6 crystals of space group C2/m listed. Their Fermi velocity and formation energy were calculated with PBEsol, run in VASP. Mean atomic mass here is a formula value, not an output of the runs.

```json
[
  {"crystal": "FePd", "mean atomic mass (u)": 81, "mean Fermi velocity (×10⁵ m/s)": 3.771, "formation energy (eV/atom)": -0.020},
  {"crystal": "GaIn", "mean atomic mass (u)": 92, "mean Fermi velocity (×10⁵ m/s)": 13.878, "formation energy (eV/atom)": 0.061},
  {"crystal": "Ni2PdPt", "mean atomic mass (u)": 105, "mean Fermi velocity (×10⁵ m/s)": 2.577, "formation energy (eV/atom)": 0.002},
  {"crystal": "NiPtRu2", "mean atomic mass (u)": 114, "mean Fermi velocity (×10⁵ m/s)": 3.046, "formation energy (eV/atom)": 0.096},
  {"crystal": "GaPb", "mean atomic mass (u)": 138, "mean Fermi velocity (×10⁵ m/s)": 11.198, "formation energy (eV/atom)": 0.057},
  {"crystal": "AgAu3", "mean atomic mass (u)": 175, "mean Fermi velocity (×10⁵ m/s)": 11.937, "formation energy (eV/atom)": -0.038}
]
```

Checked mean atomic mass against formation energy. No clear relation in this set. For formation energy, NiPtRu2 is at the top with 0.096 eV/atom and AgAu3 at the bottom with -0.038 eV/atom.